Computed density and Poisson's ratio for a set of crystals that contain phosphorus

This table collects the calculated density and Poisson's ratio of 15 crystals that contain phosphorus. The unnamed code serves for all calculations, which use PBEsol.

| crystal | structure | density (g/cm³) | Poisson's ratio |
|---|---|---|---|
| Th2AsPTe2 | P-4m2 | 8.82 | 0.30 |
| GaIn4P5 | R3m | 4.67 | 0.29 |
| AlGaInAsP2 | Cm | 4.25 | 0.27 |
| Ga2AsP | Pmn2_1 | 4.78 | 0.24 |
| CaCdSn2P4 | I-4 | 3.98 | 0.37 |
| In4SbP3 | R3m | 5.08 | 0.32 |
| WPN | P3m1 | 10.43 | 0.26 |
| In5As2P3 | Imm2 | 5.13 | 0.29 |
| Sc3GaP4 | Cm | 2.84 | 0.45 |
| CuAg2PS4 | I-4 | 4.73 | 0.40 |
| AlInAsP | Pmm2 | 4.29 | 0.29 |
| Th4As3PTe4 | I-42m | 8.96 | 0.30 |
| ZnCdSn2As2P2 | P1 | 5.21 | 0.29 |
| Ca3Ag3AsP2 | P-62m | 5.46 | 0.25 |
| ZnGeP2 | I-42d | 4.21 | 0.24 |

The 8 crystals that contain arsenic have a mean Poisson's ratio of 0.28, and the remaining ones a mean Poisson's ratio of 0.33. Across the table, the Poisson's ratio gives no clear indication of the density.

Calculations of this kind leave open whether each of these crystals can be synthesised. Some of them exist only as computed structures.